Elastic constant C11, longitudinal speed of sound and Poisson's ratio of crystals that contain lithium from calculation

Here I collect 8 crystals that contain lithium and give their elastic constant C11, longitudinal speed of sound and Poisson's ratio, each calculated with PET-OMAD-S using UPET.

<table>
<tr><th>crystal</th><th>C11 (GPa)</th><th>longitudinal speed of sound (km/s)</th><th>Poisson's ratio</th></tr>
<tr><td>Li2GaRh (F-43m)</td><td>112.3</td><td>4.8</td><td>0.3178</td></tr>
<tr><td>LiCu2Si (Heusler)</td><td>132.4</td><td>5.5</td><td>0.3003</td></tr>
<tr><td>Li2WGeO6 (R-3)</td><td>272.9</td><td>6.8</td><td>0.2360</td></tr>
<tr><td>LiAlAu2 (Heusler)</td><td>124.5</td><td>3.6</td><td>0.3429</td></tr>
<tr><td>Li6ZnS4 (P6_3mc)</td><td>56.9</td><td>5.0</td><td>0.3531</td></tr>
<tr><td>LiAsF6 (R-3)</td><td>31.8</td><td>3.4</td><td>0.1363</td></tr>
<tr><td>LiCdN (half-Heusler)</td><td>193.6</td><td>4.7</td><td>0.3528</td></tr>
<tr><td>Li3NbS4 (P-43m)</td><td>29.2</td><td>3.2</td><td>0.2694</td></tr>
</table>

I find the highest longitudinal speed of sound for Li2WGeO6, 6.8 km/s, and the lowest for Li3NbS4, 3.2 km/s. As a tendency, the elastic constant C11 and the longitudinal speed of sound rise together in this table. LiAlAu2 and Li6ZnS4 go against this: with 124.5 GPa against 56.9 GPa, LiAlAu2 has the higher elastic constant C11, while its longitudinal speed of sound (3.6 km/s) is lower than that of Li6ZnS4 (5.0 km/s).